**Computed ionisation energy, minimum direct gap and electron affinity of sheets that contain copper**

This table covers 7 sheets that contain copper. The ionisation energy, minimum direct gap and electron affinity shown for each were calculated with HSE06, with VASP as the code. All calculations start from structures relaxed with PBE.

```
crystal    ionisation energy (eV)  minimum direct gap (eV)  electron affinity (eV)
CuI                         5.714                      3.4                     2.3
CuCl                        6.878                      3.3                     3.6
CuBr                        6.404                      3.2                     3.2
CuAuO4F2                    8.060                      2.1                     5.9
CuAuCl2O4                   7.811                      1.8                     6.0
GaCuBr4                     6.325                      1.8                     4.6
CuAuBr2O4                   7.437                      1.6                     5.9
```

Crystals with a higher ionisation energy tend to have a larger electron affinity as well, though not in every case. For CuCl against GaCuBr4 it works the other way: the higher ionisation energy belongs to CuCl (6.878 eV against 6.325 eV), but the electron affinity of CuCl is smaller (3.6 eV against 4.6 eV). Among the 3 crystals that contain oxygen, the mean electron affinity comes to 5.9 eV. The other crystals reach a mean of 3.4 eV.